We calculated the band gap on the k-point mesh and maximum atomic spin moment of 14 crystals that contain oxygen with r2SCAN, using VASP, and collect the values below. Structures used here come from earlier relaxations with PBE+U. Zero stands for any gap under 0.1 eV. No calculation was needed for the mean atomic mass, which follows from the formula.

| crystal | structure | mean atomic mass (u) | gap on the k-point mesh (eV) | max. spin moment of an atom (μB) |
|---|---|---|---|---|
| Rb2Zn4Ni2O7 | P4_2/mnm | 44.1 | 0.00 | 1.6 |
| Na4FeNi3O8 | C2/m | 28.2 | 0.00 | 3.6 |
| CdCo2B2O7 | R3c | 30.3 | 0.00 | 3.0 |
| MnHgSbO4 | P4_322 | 63.0 | 0.00 | 4.5 |
| Sr3Mn2SbO8 | Pmm2 | 44.5 | 0.00 | 3.4 |
| Fe3PbSeO8 | Fdd2 | 44.7 | 0.00 | 4.0 |
| TlFe3O4 | I4/m | 54.5 | 0.24 | 3.6 |
| ZrVO4 | Pnna | 34.4 | 0.38 | 1.0 |
| Nb2CrO7 | Cm | 35.0 | 0.44 | 2.6 |
| Li5Mn5Co2O12 | C2 | 25.8 | 0.60 | 4.3 |
| Zn2CoSe2O9 | P2_1/m | 35.1 | 0.81 | 2.7 |
| K3FePtO4 | Cmcm | 48.0 | 1.16 | 2.8 |
| BaY2MnO5 | I4/mcm | 50.0 | 2.60 | 4.3 |
| Cr2Se3O9 | P6_3/m | 34.6 | 2.66 | 2.9 |

In these data, the maximum atomic spin moment does not follow the band gap on the k-point mesh in any clear way.